This table holds calculated values for 18 crystals of space group Imm2. It gives their maximum zone-centre phonon frequency without LO shift and Young's modulus. SevenNet-l3i5 in SevenNet 0.13.0 was used.

\begin{tabular}{lrr}
\hline
crystal & max. phonon at Γ, no LO shift (cm⁻¹) & Young's modulus (GPa) \\
\hline
TaSi2C3 & 716.99 & 186.40 \\
Hf2TiCN2 & 601.11 & 347.79 \\
SrRu2PbO6 & 545.11 & 123.06 \\
Zr3HfNbN5 & 511.07 & 292.97 \\
AlGa2P2N & 460.70 & 102.07 \\
Si4GeSn & 431.47 & 87.92 \\
Al2Ga2InP5 & 397.25 & 98.98 \\
AlGaInP3 & 392.24 & 94.71 \\
Si2Ge3Sn & 343.27 & 77.11 \\
Mg7Te2Se2S3 & 341.67 & 45.96 \\
Mg5TeSe2S2 & 333.10 & 46.65 \\
ZnCdHgS3 & 281.28 & 46.34 \\
Co3Pd & 278.09 & 158.96 \\
CdHg4S5 & 266.25 & 38.99 \\
Zn4HgTeSe4 & 201.23 & 49.57 \\
TaPd3Rh5 & 189.73 & 158.95 \\
CdHg4Se5 & 171.93 & 34.66 \\
CdHg4Te5 & 134.73 & 32.31 \\
\hline
\end{tabular}

The Young's modulus and the maximum zone-centre phonon frequency without LO shift tend to rise together. A higher Young's modulus mostly goes with a higher maximum zone-centre phonon frequency without LO shift. Compare Co3Pd and Si4GeSn. Co3Pd has a higher Young's modulus, 158.96 GPa against 87.92 GPa. Yet its maximum zone-centre phonon frequency without LO shift is lower, 278.09 cm⁻¹ against 431.47 cm⁻¹. The 3 crystals that contain nitrogen have a mean Young's modulus of 247.61 GPa. The others have a mean of 85.37 GPa. The Young's modulus ranges from 32.31 GPa for CdHg4Te5 to 347.79 GPa for Hf2TiCN2. Consider CdHg4S5 38.99 GPa, CdHg4Se5 34.66 GPa, CdHg4Te5 32.31 GPa. One element goes down a group from each crystal to the next. The Young's modulus falls every time.

Some of these crystals exist only on paper. Calculations of this kind do not show which ones can be made.